## Crystals of four elements: effective hole mass and minimum direct gap

Below are effective hole mass and minimum direct gap of 10 crystals of four elements, calculated with PBEsol using GPAW 26.7.0.

\begin{tabular}{lrrr}
\hline
crystal & structure & hole mass (mₑ) & minimum direct gap (eV) \\
\hline
Sr2HfTiO6 & Amm2 & 1.377 & 3.01 \\
Ba3Ti2SnO9 & Pmm2 & 1.127 & 2.71 \\
Sr3HfTi2O9 & Cmmm & 1.221 & 2.52 \\
Na2LuAgI6 & Fm-3m & 0.446 & 2.08 \\
CaTiPb2O6 & P4mm & 0.694 & 1.86 \\
MgZn7Se2S6 & P3m1 & 0.395 & 1.53 \\
AlB2PN2 & P3m1 & 0.371 & 1.20 \\
MgBe3Ge4P8 & C2 & 0.300 & 0.98 \\
MgPb2Se2S & Immm & 0.262 & 0.97 \\
Al2InP2N & I-4m2 & 0.187 & 0.33 \\
\hline
\end{tabular}

Where the minimum direct gap is larger, the effective hole mass is mostly larger as well. Ba3Ti2SnO9 breaks the pattern relative to Sr3HfTi2O9, with a larger minimum direct gap (2.71 eV vs 2.52 eV) but a smaller effective hole mass (1.127 mₑ vs 1.221 mₑ).

The largest minimum direct gap belongs to Sr2HfTiO6 (3.01 eV) and the smallest to Al2InP2N (0.33 eV). The 4 crystals that contain oxygen have a mean minimum direct gap of 2.52 eV, the others 1.18 eV.